### Crystals that contain tin: volume per atom and effective hole mass

Here is what I got for 9 crystals that contain tin. The table lists their volume per atom and effective hole mass, all calculated with rVV10 in the unnamed plane-wave code.

```
crystal	volume per atom (Å³)	hole mass (mₑ)
GeSnPb2F8 (P4mm)	15.8	3.413
GeSnF4 (P2_1)	16.5	3.012
SnPS3 (Pc)	23.7	0.743
Sn4SeS7 (P3m1)	24.0	0.718
Ge7SnS8 (Cm)	22.7	0.581
Ge3SnSe2S2 (Pm)	24.5	0.562
Ge7SnSe8 (Cm)	25.5	0.411
Ge6Sn2Te3Se5 (Pm)	27.8	0.327
Ge4SnTe4Se (R3m)	29.3	0.271
```

In general, the effective hole mass goes down as the volume per atom goes up. Where the volume per atom is larger, the effective hole mass tends to be smaller. One case that doesn't fit is SnPS3 compared with Ge7SnS8. The volume per atom of SnPS3 is 23.7 Å³ and that of Ge7SnS8 is 22.7 Å³, but the effective hole mass of SnPS3 (0.743 mₑ) is larger than the 0.581 mₑ of Ge7SnS8. Averaged over the 5 crystals that contain selenium, the effective hole mass is 0.458 mₑ. For the rest it is 1.937 mₑ.

These results don't settle whether each crystal can be made, and some of them are purely hypothetical.